For 15 crystals that contain oxygen, I calculated the band gaps with PW91 in FLEUR. The results are in the table below. The calculations used crystal structures that had previously been relaxed with r2SCAN. The mean atomic mass follows from the formula alone and was not calculated. Measured band gaps are usually larger than those obtained with PW91.

| crystal | mean atomic mass (u) | band gap (eV) |
|---|---|---|
| Y3ScO6 (Cmc2_1) | 40.77 | 3.8 |
| ZrO2 (fluorite) | 41.07 | 3.4 |
| SiGeO4 (P2_1/c) | 27.45 | 3.2 |
| HfTiO4 (P4/nbm) | 48.39 | 3.0 |
| Ba2HfTiO6 (Fm-3m) | 59.70 | 2.5 |
| BaHgO2 (R-3m) | 92.48 | 2.4 |
| ZrTiPb2O6 (Fm-3m) | 64.95 | 2.4 |
| Bi2O3 (P2_1/c) | 93.19 | 2.3 |
| TiO2 (Pbca) | 26.62 | 2.3 |
| Zr2Pb3O7 (I4/mmm) | 76.34 | 2.1 |
| CaCdSn2O6 (R3) | 48.59 | 1.9 |
| ZrHfTi2O8 (Pmmm) | 41.12 | 1.9 |
| Bi2O3 (P-42_1c) | 93.19 | 1.7 |
| TiNb3O8 (Immm) | 37.88 | 0.0 |
| Ca2CuO3 (Immm) | 31.95 | 0.0 |

The band gap does not follow the mean atomic mass in any clear way here. Y3ScO6 and ZrHfTi2O8 have nearly the same mean atomic mass (40.77 u and 41.12 u) but clearly different values of band gap (3.8 eV and 1.9 eV).